### Electron affinity and band gap of sheets that contain selenium

The table below holds calculated values of electron affinity and band gap for 8 sheets that contain selenium. All of them come from PW91 runs in GPAW. The calculations start from structures already relaxed with PBE.

| crystal | electron affinity (eV) | band gap (eV) |
|---|---|---|
| Pt3Se4S2 | 4.478 | 1.46 |
| GaInSe2 | 4.238 | 1.45 |
| Nb2InBiSe4S4 | 5.367 | 0.39 |
| BiSbTe2Se | 4.575 | 0.70 |
| Ge4Te3Se | 3.430 | 0.92 |
| SiGeSn2Se8 | 5.640 | 0.16 |
| Sb2Se3 | 4.513 | 0.76 |
| Pt3Se2S4 | 4.556 | 1.57 |

Ge4Te3Se shows the smallest electron affinity, 3.430 eV, and SiGeSn2Se8 the largest, 5.640 eV. The electron affinity and the band gap largely move in opposite directions.

Pt3Se2S4 and Ge4Te3Se go against this tendency: Pt3Se2S4 has the larger electron affinity (4.556 eV against 3.430 eV), yet its band gap is larger (1.57 eV against 0.92 eV). The electron affinity barely separates Pt3Se4S2 (4.478 eV) from Sb2Se3 (4.513 eV), while the band gap does: 1.46 eV against 0.76 eV.